Comparison of elastic constant C44, Grüneisen parameter and elastic constant C33 across crystals of two elements

The table below lists the elastic constant C44, Grüneisen parameter and elastic constant C33 of 12 crystals of two elements, all calculated with PBEsol in VASP 6.6.1.

```
crystal  structure  C44 (GPa)  Grüneisen parameter at 300 K  C33 (GPa)
TaSi2       I4/mmm        196                         1.603        434
NbAs       WC type        183                         1.417        357
HfS        WC type        159                         1.489        313
Si3Ge         P3m1         46                         0.452        201
TiAl        P4/mmm        121                         1.386        177
LaCu5       P6/mmm         34                         1.783        168
Si7Ge        P-4m2         73                         0.469        151
Ti2Cd       I4/mmm         72                         1.381        144
SiSn2     I4_1/amd         34                         1.855        104
BaSe3      P-42_1m         29                         1.508         54
Bi4Te3        R-3m         35                         1.319         52
Bi4S3         R-3m         28                         1.228         43
```

Knowing the elastic constant C33 of a crystal in this table tells one little about its Grüneisen parameter. The Grüneisen parameter is largest for SiSn2 and smallest for Si3Ge, at 1.855 and 0.452 respectively.